I've put the minimum direct gap, ionisation energy and surface energy of 10 films with (001) faces into the table below. The figures come from r2SCAN calculations run in GPAW 26.7.0.

| crystal | crystal structure | film | minimum direct gap (eV) | ionisation energy (eV) | surface energy (J/m²) |
|---|---|---|---|---|---|
| NaMgF3(001) | Pnma | 10.7 Å | 6.88 | 8.421 | 0.772 |
| SiO2(001) | P4_12_12 | 7.1 Å | 4.35 | 8.357 | 2.166 |
| BaGeO3(001) | P2_12_12_1 | 12.8 Å | 4.21 | 5.395 | 0.420 |
| MgO(001) | rock salt | 4.2 Å | 3.99 | 5.473 | 1.087 |
| NaReO4(001) | I4_1/a | 11.5 Å | 3.82 | 8.402 | 0.246 |
| CaSe(001) | rock salt | 8.8 Å | 2.75 | 4.991 | 0.447 |
| AgBr(001) | rock salt | 14.2 Å | 2.70 | 5.583 | 0.202 |
| Cs2Se(001) | Pnma | 10.7 Å | 2.10 | 2.805 | 0.185 |
| RuSe2(001) | Pa-3 | 6.0 Å | 0.79 | 5.040 | 1.011 |
| PtSnSe(001) | P2_13 | 12.7 Å | 0.70 | 5.197 | 0.891 |

The table suggests that the ionisation energy tends to be higher in crystals whose minimum direct gap is larger, at least as a rule. BaGeO3(001) goes against this: its minimum direct gap is larger than that of NaReO4(001) (4.21 eV against 3.82 eV), yet its ionisation energy is lower (5.395 eV against 8.402 eV). The ionisation energy ranges from 2.805 eV for Cs2Se(001) up to 8.421 eV for NaMgF3(001).